## A table of volume per atom, shear modulus and minimum optical phonon frequency for crystals of space group C2/m that contain oxygen

The volume per atom, shear modulus and minimum optical phonon frequency shown for these 15 crystals of space group C2/m that contain oxygen are calculated values, obtained with MACE-MPA-0+D3(BJ) in MACE. Mean atomic masses are fixed by the formula alone and are not outputs of the calculations.

| crystal | mean atomic mass (u) | volume per atom (Å³) | shear modulus (GPa) | min. optical phonon at Γ (cm⁻¹) |
|---|---|---|---|---|
| ScInCu2O4 | 43.86 | 13.4 | 36.0 | 80 |
| YTaO4 | 55.64 | 15.5 | 38.4 | 40 |
| LaTaPb2O6 | 83.03 | 15.5 | 37.4 | -35 |
| LaAlCu2O4 | 44.62 | 13.6 | 35.5 | 76 |
| Bi4PClO4 | 96.63 | 19.1 | 23.6 | -34 |
| Mg4ZrTiO8 | 26.02 | 11.4 | 72.0 | 60 |
| Al4GeO8 | 23.73 | 10.0 | 96.8 | 159 |
| LaAlAu2O4 | 77.98 | 14.6 | 36.6 | 55 |
| CdCu2SnO4 | 52.78 | 14.3 | 29.5 | 70 |
| LaAlAg2O4 | 55.70 | 14.8 | 35.9 | 75 |
| ScIn3Cu4O8 | 48.22 | 13.7 | 34.3 | 57 |
| Sr2TaBiO6 | 66.12 | 15.0 | 46.4 | 30 |
| GaIn3Cu4O8 | 49.77 | 13.3 | 36.1 | 57 |
| LaTaSn2O6 | 65.33 | 15.5 | 38.4 | -77 |
| Ca2TaBiO6 | 56.61 | 14.1 | 50.9 | -57 |

The highest shear modulus in the table belongs to Al4GeO8, at 96.8 GPa, and the lowest shear modulus to Bi4PClO4, at 23.6 GPa. No clear link between volume per atom and shear modulus emerges from these rows. Down a group, the shear modulus grows at each step in this series: LaAlCu2O4 35.5 GPa, LaAlAg2O4 35.9 GPa, LaAlAu2O4 36.6 GPa. Imaginary phonon frequencies appear in the table as negative numbers. Any such entry means the structure, as shown, is not stable.